The table below gives the density of states near the Fermi level, surface energy and net spin moment per atom of 13 films with (110) faces that contain iron, which I calculated with PBEsol in Quantum ESPRESSO 7.5.

| crystal | crystal structure | film | DOS within 0.2 eV of the Fermi level (states/eV per atom) | surface energy (J/m²) | net moment per atom (μB) |
|---|---|---|---|---|---|
| Fe3Ni2(110) | C2/m | 7.5 Å | 1.09 | 2.79 | 1.92 |
| NbZn2Fe(110) | P4/mmm | 3.9 Å | 0.57 | 1.83 | 0.56 |
| FePd(110) | P4/mmm | 5.7 Å | 0.97 | 2.18 | 1.76 |
| AlFe2Co(110) | P4/mmm | 5.8 Å | 1.07 | 2.36 | 1.59 |
| Fe(110) | bcc | 3.9 Å | 1.14 | 2.85 | 2.61 |
| Al2FeIr(110) | Heusler | 4.1 Å | 0.97 | 2.26 | 0.59 |
| AlFe3(110) | Fm-3m | 8.0 Å | 0.92 | 2.47 | 1.63 |
| Mn2FeNi(110) | P4mm | 3.5 Å | 0.89 | 3.03 | 2.75 |
| FeCo2NiB2(110) | Fmm2 | 3.6 Å | 0.97 | 2.78 | 0.87 |
| FeNi(110) | P4/mmm | 5.3 Å | 1.01 | 2.77 | 1.78 |
| Fe2Ni(110) | I4/mmm | 5.2 Å | 1.07 | 2.78 | 2.08 |
| FeCoNi2(110) | P4mm | 6.9 Å | 1.20 | 2.76 | 1.46 |
| FeB(110) | I4_1/amd | 6.2 Å | 0.60 | 2.53 | 0.72 |

- Where the surface energy is higher, the net spin moment per atom tends to be larger too.
- FeCo2NiB2(110) goes against this. Its surface energy is higher than that of FePd(110) (2.78 J/m² against 2.18 J/m²), yet its net spin moment per atom is smaller (0.87 μB against 1.76 μB).
- There is a further exception in my results. For FeCoNi2(110) I obtain a surface energy of 2.76 J/m² and a net spin moment per atom of 1.46 μB, whereas for AlFe3(110) the values are 2.47 J/m² and 1.63 μB. So FeCoNi2(110) has the higher surface energy, yet its net spin moment per atom is smaller than that of AlFe3(110).
- Fe3Ni2(110) and FeCo2NiB2(110) have nearly the same surface energy (2.79 J/m² and 2.78 J/m²) but clearly different net spin moment per atom (1.92 μB and 0.87 μB).